In LAMMPS, we ran Stillinger-Weber calculations on 14 crystals of space group Pmm2. The table holds the resulting Poisson's ratio, Debye temperature, shear modulus and volume per atom.

| crystal | Poisson's ratio | elastic Debye temperature (K) | shear modulus (GPa) | volume per atom (Å³) |
|---|---|---|---|---|
| Zn3CdTeSe2S | 0.293 | 292 | 34.4 | 24.73 |
| Cd4TeS3 | 0.249 | 281 | 33.7 | 26.89 |
| Zn4Te2SeS | 0.323 | 285 | 32.6 | 24.94 |
| Zn3CdTe2SeS | 0.308 | 266 | 30.1 | 26.05 |
| Zn3HgSe2S2 | 0.324 | 271 | 30.0 | 22.62 |
| ZnCd2TeSeS | 0.283 | 260 | 29.9 | 26.87 |
| Zn4Te3S | 0.331 | 256 | 27.9 | 26.13 |
| Zn2Cd2Te2SeS | 0.303 | 247 | 27.5 | 27.19 |
| Zn4Te3Se | 0.322 | 239 | 25.7 | 26.93 |
| Cd4Te2SeS | 0.277 | 226 | 25.3 | 29.92 |
| Zn3HgTe2Se2 | 0.326 | 224 | 25.2 | 26.78 |
| CdHg3Te3Se | 0.331 | 157 | 17.0 | 32.20 |
| ZnHg3Te3S | 0.346 | 162 | 16.9 | 30.00 |
| Hg4Te2SeS | 0.352 | 152 | 16.0 | 29.93 |

If you compare the Debye temperature and the volume per atom column, you will see that a higher Debye temperature mostly goes with a smaller volume per atom. One exception is Cd4TeS3, whose Debye temperature of 281 K is higher than the 256 K of Zn4Te3S, whilst its volume per atom, 26.89 Å³, is larger than 26.13 Å³. Among the crystals in the table, 10 contain zinc. Their mean volume per atom is 26.22 Å³, compared with 29.73 Å³ for all others. Keep in mind that these results do not show whether every crystal here can actually be made, and some are known only from calculations.